Results for films with (100) faces: minimum direct gap and ionisation energy

This entry records minimum direct gap and ionisation energy of 9 films with (100) faces. The values were calculated with HSE06, using VASP 6.6.1. These calculations used structures relaxed previously with PBEsol.

```
crystal           crystal structure                     film  minimum direct gap (eV)  ionisation energy (eV)
ZrO2(100)                  P4_2/nmc                    7.2 Å                      5.1                    6.90
YAl4N5(100)                    C2/m                   13.0 Å                      1.7                    6.01
Al6SbAsP4(100)                    –   8 Å, Sb at the surface                      2.3                    6.00
Al3As2P(100)                  I-4m2                    7.9 Å                      2.4                    5.94
GaInAs2(100)                      –  12 Å, As at the surface                      1.6                    5.37
HgTe(100)               zinc blende                   11.5 Å                      1.0                    5.25
Ga5Sb3As2(100)                    –   8 Å, As at the surface                      1.4                    5.08
GePbSeS(100)                 Pmn2_1                    6.1 Å                      1.4                    4.64
K2Na3Zn5Sb5(100)                  –   11 Å, K at the surface                      0.6                    3.08
```

At the top of the range in minimum direct gap stood ZrO2(100) with 5.1 eV, and at the bottom K2Na3Zn5Sb5(100) with 0.6 eV. In most pairs of crystals, the one with the larger minimum direct gap also had the higher ionisation energy. Al3As2P(100) and YAl4N5(100) did not fit the tendency. Al3As2P(100) had the larger minimum direct gap, 2.4 eV against 1.7 eV, and still the lower ionisation energy, 5.94 eV against 6.01 eV.